# Results: ionisation energy and band gap for films that contain cadmium

For 9 films that contain cadmium I calculated the ionisation energy and band gap with HSE06, using VASP. The results are in the table. The structures were relaxed beforehand with r2SCAN, not with the method used here.

| crystal | crystal structure | film | ionisation energy (eV) | band gap (eV) |
|---|---|---|---|---|
| Cd2TeSe(100) | P4/nmm | 4.2 Å | 5.209 | 1.36 |
| InCdSbS(11-20) | R3m | 6.6 Å | 5.492 | 1.76 |
| Cd3Se2S(001) | Immm | 11.8 Å | 5.493 | 0.55 |
| ZnCd4Te5(11-20) | R3m | 9.1 Å | 5.799 | 2.23 |
| ZnCd4Te4Se(11-20) | R3m | 8.9 Å | 5.873 | 2.20 |
| Cd2TeS(11-20) | R3m | 4.4 Å | 6.218 | 2.93 |
| MgCd3O4(010) | Amm2 | 12.9 Å | 6.298 | 1.69 |
| Be4CdSe2S3(11-20) | R3m | 7.2 Å | 6.648 | 3.67 |
| MgZn2CdS4(010) | Cm | 9.8 Å | 6.847 | 3.56 |

As a rule in this table, a higher ionisation energy goes together with a larger band gap. I note MgCd3O4(010) against ZnCd4Te5(11-20) as an exception: the ionisation energy is 6.298 eV vs. 5.799 eV, so the ionisation energy of MgCd3O4(010) is higher, while its band gap, 1.69 eV, is smaller than the 2.23 eV I get for ZnCd4Te5(11-20). The band gap ranges from 0.55 eV for Cd3Se2S(001) to 3.67 eV for Be4CdSe2S3(11-20).